### Mean nearest-neighbour distance, band gap and formation energy of crystals of space group Imm2

The table lists the mean nearest-neighbour distance, band gap and formation energy of 13 crystals of space group Imm2, all calculated with r2SCAN+rVV10 in VASP.

| crystal | mean nearest-neighbour distance (Å) | band gap (eV) | formation energy (eV/atom) |
|---|---|---|---|
| B4P3N | 1.64 | 0.49 | −0.2302 |
| SiC | 1.75 | 0.46 | 0.1706 |
| HfSi4Ge2C3 | 2.01 | 0.00 | 0.0808 |
| YScGaN3 | 2.20 | 1.33 | −1.4315 |
| YGaInN3 | 2.21 | 1.12 | −0.7232 |
| VMo3Se8 | 2.51 | 0.00 | −0.7524 |
| ReMo3Se8 | 2.52 | 0.00 | −0.6028 |
| TiMo3Se8 | 2.53 | 0.00 | −0.8163 |
| Nb2WMoSe8 | 2.56 | 0.00 | −0.8205 |
| SiSn8C | 2.61 | 0.00 | 0.3882 |
| WMo3Te8 | 2.72 | 0.89 | −0.2478 |
| TaMo3Te8 | 2.73 | 0.00 | −0.3192 |
| Al2GaBi3 | 2.74 | 0.00 | 0.0253 |

The highest formation energy belongs to SiSn8C (0.3882 eV/atom) and the lowest to YScGaN3 (−1.4315 eV/atom). For these crystals, there is no evident connection between the formation energy and the band gap. Among the crystals, 3 contain silicon. Their formation energy averages 0.2132 eV/atom, while that of the others averages −0.5919 eV/atom.